Table of density of states near the Fermi level and change in volume per atom for point defects in crystals that contain bismuth

Below are density of states near the Fermi level and change in volume per atom of 13 point defects in crystals that contain bismuth. All values were calculated in GPAW with PBEsol.

| crystal | crystal structure | defect | DOS within 0.4 eV of the Fermi level (states/eV per atom) | change in volume (%) |
|---|---|---|---|---|
| Li4CuAgBi2 | R3m | 12.5% Sn | 0.090 | -1.581 |
| LuPtBi | half-Heusler | 25% Ni | 0.096 | -2.739 |
| AlGaBiAs | R3m | Cd-doped, cell of 28 atoms | 0.121 | 0.480 |
| CuBiTeO | P4/nmm | Pt-doped, cell of 32 atoms | 0.183 | 0.551 |
| LuBi | rock salt | 25% Hf | 0.317 | -3.541 |
| LiBi | P4/mmm | 25% Zn | 0.362 | -0.209 |
| Li2ZrRh4Bi | R-3m | 25% Ag | 0.418 | 5.508 |
| PtBi | NiAs type | 25% Sn | 0.437 | -2.718 |
| CuBi2 | I4/mcm | Pt-doped, cell of 24 atoms | 0.472 | 0.210 |
| PdBi | NiAs type | 25% Sb | 0.481 | -2.174 |
| Rh3Bi2S2 | C2/m | 25% Sn | 0.527 | -1.402 |
| Rh2Bi | antifluorite | Ge-doped, cell of 24 atoms | 0.592 | -2.520 |
| HfAlTlBi2 | P-4m2 | Ge-doped, cell of 25 atoms | 0.640 | -2.031 |

The change in volume per atom does not follow the density of states near the Fermi level in any clear way here. Li2ZrRh4Bi with 25% Ag has the largest change in volume per atom (5.508 %), LuBi with 25% Hf the smallest change in volume per atom (-3.541 %).